# Calculated distance to the site's neighbours and maximum gap near the Fermi level for arsenic-doped crystals

Calculated with LDA in the unnamed code, the distance to the site's neighbours and maximum gap near the Fermi level of 9 arsenic-doped crystals are collected in the table below.

```
crystal      crystal structure                                                               defect  mean distance to neighbours (Å)  max. gap near the Fermi level (eV)
Y2O3                      R-3c                                           As-doped, cell of 30 atoms                           2.9367                                 1.9
Cs2RbTaO8                I-42m                                           As-doped, cell of 24 atoms                           1.8349                                 1.6
Be2Cd2HgTe5                R3m                                           As-doped, cell of 30 atoms                           2.5169                                 0.4
SiC                     P6_3mc                                           As-doped, cell of 32 atoms                           1.9241                                 2.0
ZrGeO4                    F222  As-doped, +1.5% biaxial strain in the (110) plane, cell of 30 atoms                           2.5602                                 1.2
Mo3Se2S4                     –                                    As-doped, sheet, cell of 27 atoms                           2.5565                                 1.7
AlGaCu2Se4                 I-4                                           As-doped, cell of 32 atoms                           2.3415                                 0.6
TaAu3Te2S2                Cmm2  As-doped, −0.8% biaxial strain in the (010) plane, cell of 32 atoms                           2.4989                                 0.6
Si7Ge3                      Cm                                           As-doped, cell of 30 atoms                           2.4160                                 0.5
```

The largest maximum gap near the Fermi level in the table belongs to As-doped SiC (2.0 eV), the smallest to As-doped Be2Cd2HgTe5 (0.4 eV). For this set of crystals, distance to the site's neighbours and maximum gap near the Fermi level vary without any clear connection. Maximum gap near the Fermi level averages 1.6 eV among the 3 crystals that contain oxygen and 1.0 eV among the others.